Values of mean nearest-neighbour distance and surface energy for 8 films with (10-10) faces follow. They were calculated with CHGNet 0.3.0 in the chgnet package.

| crystal | crystal structure | film | mean nearest-neighbour distance (Å) | surface energy (J/m²) |
|---|---|---|---|---|
| KAu2(10-10) | P6_3/mmc | 15.0 Å | 3.01 | 0.139 |
| Ag(10-10) | P6_3/mmc | 7.6 Å | 2.89 | 0.517 |
| NiPdSi(10-10) | P-62m | 21.3 Å | 2.34 | 1.010 |
| AlN(10-10) | P6_3/mmc | 11.5 Å | 1.89 | 1.366 |
| ZnS(10-10) | P6_3mc | 11.1 Å | 2.29 | 0.647 |
| Al(10-10) | hcp | 9.8 Å | 2.81 | 0.417 |
| RhPb(10-10) | P6/mmm | 16.4 Å | 2.75 | 0.755 |
| TiPdGe(10-10) | P-62m | 7.6 Å | 2.56 | 0.865 |

Where the surface energy is higher, the mean nearest-neighbour distance is mostly smaller. The trend does not hold for TiPdGe(10-10) and ZnS(10-10). TiPdGe(10-10) has the higher surface energy, 0.865 J/m² against 0.647 J/m², but its mean nearest-neighbour distance is larger, 2.56 Å against 2.29 Å.